For this part of the work we calculated the density, volume per atom and bulk modulus of 15 crystals of space group P3m1, using PET-MAD-S 1.6+D3(BJ) as implemented in UPET, and the results are collected in the table below.

| crystal | density (g/cm³) | volume per atom (Å³) | bulk modulus (GPa) |
|---|---|---|---|
| Ca2BrCl3 | 2.58 | 28.622 | 18.1 |
| MgGeN2 | 4.39 | 11.805 | 140.1 |
| TiSn2Se2S4 | 4.66 | 22.614 | 39.6 |
| AlGa2As3 | 4.81 | 22.488 | 68.0 |
| In4SeS3 | 4.86 | 27.081 | 32.1 |
| MgCdHgS3 | 4.93 | 24.338 | 59.3 |
| AlInSbAs | 4.94 | 28.473 | 55.2 |
| AlGaInAs3 | 4.97 | 24.298 | 63.8 |
| Ga7InTe3Se5 | 5.27 | 27.188 | 29.3 |
| Sn4Te3SeS4 | 5.48 | 26.873 | 31.3 |
| In2CS | 5.51 | 20.622 | 76.0 |
| AlGaInN3 | 5.72 | 12.271 | 180.4 |
| Hf4SeS7 | 6.20 | 22.700 | 35.5 |
| YAlInN3 | 6.49 | 11.630 | 201.0 |
| Bi3Te2Se | 8.05 | 33.062 | 31.4 |

As the volume per atom becomes larger, the bulk modulus generally becomes lower, though a few crystals may depart from this pattern. The comparison between AlInSbAs and Sn4Te3SeS4 runs the other way. Although the volume per atom of AlInSbAs is larger, at 28.473 Å³ against 26.873 Å³, its bulk modulus is higher, at 55.2 GPa against 31.3 GPa. The 3 crystals that contain nitrogen have a mean bulk modulus of 173.8 GPa, against 45.0 GPa for the remaining ones. Not all of the crystals considered here are necessarily accessible in practice, as calculations of this kind cannot show that, and some exist only on paper.